Table of elastic constant C11 and density of states near the Fermi level for crystals of the Cu3Au type

All values in the table come from r2SCAN calculations in the unnamed plane-wave code, and they cover the elastic constant C11 and density of states near the Fermi level of 19 crystals of the Cu3Au type.

| crystal | C11 (GPa) | DOS within 0.2 eV of the Fermi level (states/eV per atom) |
|---|---|---|
| ScAl3 | 194 | 0.29 |
| LiIn3 | 63 | 0.39 |
| TiZn3 | 137 | 0.74 |
| NbIr3 | 560 | 0.34 |
| Rh3Mo | 459 | 0.89 |
| ThSn3 | 100 | 0.70 |
| TaPt3 | 387 | 1.22 |
| CoPt3 | 341 | 0.75 |
| ZrIr3 | 440 | 0.64 |
| LuGa3 | 139 | 0.36 |
| LiAl3 | 137 | 0.29 |
| LuIn3 | 98 | 0.41 |
| ZrAl3 | 197 | 0.42 |
| NbRh3 | 430 | 0.53 |
| LiCd3 | 57 | 0.33 |
| AlPt3 | 350 | 0.65 |
| Ti3Au | 181 | 1.47 |
| LuMg3 | 44 | 0.70 |
| YPb3 | 58 | 0.56 |

No clear link shows up between the density of states near the Fermi level and the elastic constant C11 in this set. Taking the 3 crystals that contain lithium, the mean elastic constant C11 is 86 GPa, against 257 GPa for the rest.